**On the maximum zone-centre phonon frequency without LO shift, volume per atom and elastic constant C11 of crystals that contain gallium**

This section records the maximum zone-centre phonon frequency without LO shift, volume per atom and elastic constant C11 calculated for 14 crystals that contain gallium. All values came from PET-OMAD-S calculations carried out in UPET 0.3.1.

\begin{tabular}{lrrrr}
\hline
crystal & structure & max. phonon at Γ, no LO shift (cm⁻¹) & volume per atom (Å³) & C11 (GPa) \\
\hline
MgGa2P2 & P6\_3/mmc & 307 & 19.020 & 133 \\
GaBN2 & R3m & 1057 & 8.568 & 384 \\
Sc2GaAg & P4/mmm & 231 & 18.843 & 146 \\
Ga5InAs5N & P3m1 & 518 & 21.628 & 90 \\
LaGa3Pt & I4mm & 224 & 19.520 & 120 \\
CaGaSiH & P3m1 & 1137 & 16.449 & 140 \\
Ga2In5As7 & R3m & 250 & 26.709 & 94 \\
Ga2InSb2As & I-4m2 & 226 & 28.394 & 85 \\
Ga5BP2N4 & P3m1 & 883 & 12.701 & 247 \\
GaRh & CsCl type & 190 & 13.335 & 241 \\
Ga2In2Sb3P & R3m & 328 & 29.117 & 74 \\
Al2GaN3 & I4/mmm & 716 & 8.678 & 556 \\
Ga4SbAsP2 & I-42m & 331 & 22.625 & 102 \\
Al2GaAsN2 & I-4m2 & 597 & 14.112 & 174 \\
\hline
\end{tabular}

A lower elastic constant C11 was usually found in the crystals whose volume per atom was larger. One exception was Sc2GaAg, whose volume per atom of 18.843 Å³ was larger than the 16.449 Å³ of CaGaSiH, while its elastic constant C11, 146 GPa, was higher than that of CaGaSiH, 140 GPa. For the 5 crystals in the table that contain nitrogen, the elastic constant C11 averaged 290 GPa. The remaining crystals averaged 126 GPa.